Using UPET 0.3.1 at the PET-OMAD-S level, I obtained the elastic constant C33 and mean nearest-neighbour distance of 14 crystals that contain magnesium, as listed below.

| crystal | structure | C33 (GPa) | mean nearest-neighbour distance (Å) |
|---|---|---|---|
| Li2MgBi | P4/mmm | 55.21 | 3.0643 |
| MgSiN2 | P3m1 | 320.80 | 1.7860 |
| CaMgSi2O6 | R-3 | 236.33 | 1.8530 |
| MgZn2CdS4 | I-42m | 89.23 | 2.3709 |
| MgZr2N3Cl | P4/mmm | 393.21 | 2.2138 |
| CaMgC2O6 | R-3 | 106.84 | 1.4775 |
| MgHg3Se2S2 | P3m1 | 79.22 | 2.5540 |
| LuMg6Hf | P-6m2 | 103.54 | 3.1262 |
| Mg2AsI | R3m | 27.37 | 2.6088 |
| MgHgS2 | R3m | 83.09 | 2.4709 |
| MgRuAs2 | R3m | 52.30 | 2.4041 |
| MgHfSb2 | R-3m | 81.36 | 2.9073 |
| MgZn3HgS5 | R3m | 121.50 | 2.3513 |
| MgZnSe2 | P6_3mc | 92.76 | 2.4732 |

- The elastic constant C33 is highest for MgZr2N3Cl, with 393.21 GPa, and lowest for Mg2AsI, with 27.37 GPa.
- The elastic constant C33 and the mean nearest-neighbour distance tend to move in opposite directions: where the elastic constant C33 is higher, the mean nearest-neighbour distance is mostly smaller.
- I note an exception in LuMg6Hf and MgRuAs2: LuMg6Hf has the higher elastic constant C33 (103.54 GPa, against 52.30 GPa for MgRuAs2), while its mean nearest-neighbour distance of 3.1262 Å is larger than the 2.4041 Å of MgRuAs2.